This table collects calculated values of surface energy, minimum direct gap and ionisation energy for 11 films that contain indium. The calculations used r2SCAN as implemented in VASP.

```
crystal,crystal structure,film,surface energy (J/m²),minimum direct gap (eV),ionisation energy (eV)
GaIn3Te4(100),I-42m,4.1 Å,0.2,0.885,5.18
ScIn2Cu3O6(010),C2/m,4.9 Å,1.1,0.979,4.57
In3P2N(11-20),P3m1,7.9 Å,0.6,1.050,5.39
In2AsP(11-20),R3m,10.6 Å,0.6,1.192,5.24
AlIn2As3(100),I-4m2,10.5 Å,0.7,1.263,5.20
Ga2In3As5(100),Imm2,8.4 Å,0.6,1.337,5.19
AlIn2SbAs2(100),Imm2,4.3 Å,0.5,1.624,5.33
YScInN3(010),Imm2,9.5 Å,1.1,1.842,3.95
GaInO3(11-20),R3c,10.5 Å,1.4,1.944,7.23
AlGa4InN6(010),Cm,9.8 Å,1.9,2.099,6.23
AlInO3(11-20),R3c,5.2 Å,1.4,2.133,6.61
```

On the whole, the crystals with the larger minimum direct gap are also those with the higher surface energy. Compare AlIn2SbAs2(100) with ScIn2Cu3O6(010). The minimum direct gap is 1.624 eV for AlIn2SbAs2(100) and 0.979 eV for ScIn2Cu3O6(010). The surface energy, however, is 0.5 J/m² for AlIn2SbAs2(100) and 1.1 J/m² for ScIn2Cu3O6(010), so it is lower for AlIn2SbAs2(100). Of all crystals in the table, AlGa4InN6(010) has the highest surface energy, at 1.9 J/m². The lowest surface energy belongs to GaIn3Te4(100), at 0.2 J/m².